Each row is one of 11 crystals that contain tin. The columns give the density and volume per atom. These are calculated values, obtained with PET-OMat-S in UPET.

| crystal | structure | density (g/cm³) | volume per atom (Å³) |
|---|---|---|---|
| HfTi5Sn4 | P4/m | 7.40 | 20.035 |
| SnSeS | Imma | 4.88 | 26.041 |
| CaMoSnO6 | P312 | 4.69 | 13.798 |
| SnSO | P2_13 | 5.65 | 16.333 |
| SnPbTe2 | Pmma | 6.94 | 34.765 |
| VSnO4 | Cmmm | 5.65 | 11.451 |
| SiSn | Pnnm | 4.39 | 27.773 |
| Sn8Te7S | Pmmm | 6.10 | 31.891 |
| Ge7Sn | P3m1 | 5.10 | 25.512 |
| Na6ZnSn2 | C2/m | 2.80 | 28.992 |
| BaSn2PbO6 | Fm-3m | 7.83 | 14.379 |

The highest density belongs to BaSn2PbO6 (7.83 g/cm³). The lowest density belongs to Na6ZnSn2 (2.80 g/cm³). The volume per atom does not follow the density in any clear way in these data. The density follows from two numbers: the mean atomic mass and the volume per atom. Divide the mass in u by the volume in Å³. Then multiply by 1.6605 to get g/cm³.